Each row of the table corresponds to one of 6 films that contain yttrium and gives its ionisation energy and band gap. The values were calculated with LDA using VASP 6.6.1. The geometries come from an earlier relaxation with r2SCAN and were kept as they were for the present calculations.

\begin{tabular}{lrrrr}
\hline
crystal & crystal structure & film & ionisation energy (eV) & band gap (eV) \\
\hline
Y2Si2O7(010) & P2\_1/c & 10.8 Å & 6.7 & 4.010 \\
YClO(100) & P4/nmm & 5.8 Å & 6.3 & 3.706 \\
YAsO4(110) & I4\_1/amd & 10.0 Å & 7.9 & 3.509 \\
YOF(100) & P4/nmm & 5.7 Å & 5.0 & 3.364 \\
Y2HfO5(001) & Cmcm & 16.1 Å & 4.7 & 3.139 \\
YScInN3(010) & Imm2 & 7.0 Å & 4.2 & 1.101 \\
\hline
\end{tabular}

The ionisation energies and band gaps in the table broadly rise together, so that a crystal with a higher ionisation energy usually also has a larger band gap. An example that runs the other way is YAsO4(110), whose ionisation energy of 7.9 eV is higher than the 6.7 eV of Y2Si2O7(010), while its band gap, 3.509 eV, is smaller than the 4.010 eV found for Y2Si2O7(010).